**Table of Debye temperature and Young's modulus: crystals of space group Imm2**

This table holds Debye temperature and Young's modulus of 18 crystals of space group Imm2, all worked out by calculation in GPAW with PBE.

| crystal | elastic Debye temperature (K) | Young's modulus (GPa) |
|---|---|---|
| B3P2N | 1180.43 | 420.5 |
| SiC | 981.38 | 317.6 |
| Si2SnC3 | 775.93 | 337.2 |
| TaNbN2 | 684.76 | 588.4 |
| B3SbAs2 | 585.46 | 249.8 |
| TiNbP2 | 535.48 | 222.4 |
| Al3AsP2 | 474.37 | 111.7 |
| TaNbP2 | 471.87 | 284.3 |
| Al3As2P | 423.33 | 105.4 |
| Mg6SiGeSn | 417.45 | 90.8 |
| Si2Sn | 379.80 | 107.5 |
| Al3SbAs2 | 342.42 | 89.1 |
| AlGaInAs3 | 301.52 | 85.8 |
| AlGa2Sb2As | 278.48 | 78.4 |
| In3AsP2 | 271.31 | 75.7 |
| In3SbAsP | 230.28 | 62.2 |
| ZnHg2Te3 | 154.64 | 41.1 |
| Cd2HgTe3 | 148.54 | 35.7 |

The lowest Young's modulus is that of Cd2HgTe3, 35.7 GPa. The highest is that of TaNbN2, 588.4 GPa. Crystals with a higher Young's modulus mostly have a higher Debye temperature as well. TaNbN2 goes against this. Its Young's modulus is higher than that of SiC (588.4 GPa against 317.6 GPa), yet its Debye temperature is lower (684.76 K against 981.38 K). Some of these crystals exist only on paper. Calculations of this sort do not show whether they can all be made.